The table lists the maximum gap near the Fermi level, change in volume per atom and substitution energy of 10 point defects in crystals that contain oxygen. All values were calculated with PBE in VASP.

| crystal | crystal structure | defect | max. gap near the Fermi level (eV) | change in volume (%) | substitution energy (eV) |
|---|---|---|---|---|---|
| Ba3Zr2HfO9 | P4/mmm | Pb-doped, cell of 30 atoms | 3.351 | −0.2 | 3.999 |
| Mg3Zn5O8 | Imm2 | La-doped, cell of 32 atoms | 1.538 | 4.8 | −0.094 |
| ScGaCu2O4 | P-3m1 | Cd-doped, cell of 32 atoms | 0.791 | 1.6 | 7.222 |
| BaTiO3 | R3m | Rb-doped, −1% biaxial strain in the (0001) plane, cell of 35 atoms | 2.520 | −0.1 | 4.527 |
| ZrHfO4 | P2_1 | Cu-doped, cell of 24 atoms | 3.457 | −1.0 | 11.412 |
| LaAlO3 | I4/mcm | Sn-doped, cell of 40 atoms | 3.517 | 3.2 | 7.112 |
| Sr2TiPbO6 | P4mm | V-doped, cell of 40 atoms | 0.444 | 0.1 | 1.931 |
| Zr3HfO8 | P-4m2 | Y-doped, cell of 48 atoms | 4.154 | 1.0 | 2.176 |
| MgZnO2 | P-4m2 | Au-doped, +2% biaxial strain in the (001) plane, cell of 32 atoms | 0.909 | 1.7 | 6.808 |
| SrTiO3 | cubic perovskite | K-doped, cell of 35 atoms | 1.852 | 0.2 | 4.256 |

For substitution energy, Cu-doped ZrHfO4 stands at the top with 11.412 eV. La-doped Mg3Zn5O8 stands at the bottom with −0.094 eV. No clear trend connects the change in volume per atom with the substitution energy in this set. All defects are neutral. Their energies refer to atoms exchanged with the pure elements.